**Change in volume per atom and substitution energy in chlorine-doped crystals**

The table lists the calculated change in volume per atom and substitution energy of 11 chlorine-doped crystals, obtained with r2SCAN+rVV10 in the unnamed plane-wave code.

```
crystal   crystal structure                      defect  change in volume (%)  substitution energy (eV)
MoSeS                 P-6m2  Cl-doped, cell of 24 atoms                  −1.3                     0.545
WTe2               P6_3/mmc  Cl-doped, cell of 24 atoms                  −1.3                    −0.159
HfCu2Se3               C2/m  Cl-doped, cell of 24 atoms                   0.1                     0.790
Pb3SeS2              I4/mmm  Cl-doped, cell of 30 atoms                   0.3                    −0.223
Si                     Cmcm  Cl-doped, cell of 60 atoms                   0.3                     1.894
Mo4Te5S3                 Cm  Cl-doped, cell of 24 atoms                   0.5                     0.848
CuBSe2                I-42d  Cl-doped, cell of 32 atoms                   1.2                     0.847
GeNi2O4              spinel  Cl-doped, cell of 56 atoms                   2.1                     3.869
CaF2               fluorite  Cl-doped, cell of 48 atoms                   2.9                     3.466
Sr2RuO4              I4/mmm  Cl-doped, cell of 35 atoms                   3.1                     1.223
TaWO4               P-42_1m  Cl-doped, cell of 24 atoms                   3.7                     3.529
```

The substitution energy broadly follows the change in volume per atom: crystals whose change in volume per atom is larger mostly have a higher substitution energy. Although the change in volume per atom of Cl-doped CuBSe2 is larger than that of Cl-doped Si (1.2 % against 0.3 %), its substitution energy is lower (0.847 eV against 1.894 eV). Cl-doped Pb3SeS2 has the lowest substitution energy (−0.223 eV), and Cl-doped GeNi2O4 the highest (3.869 eV).

Defect energies are for neutral defects, with atoms exchanged with the pure elements.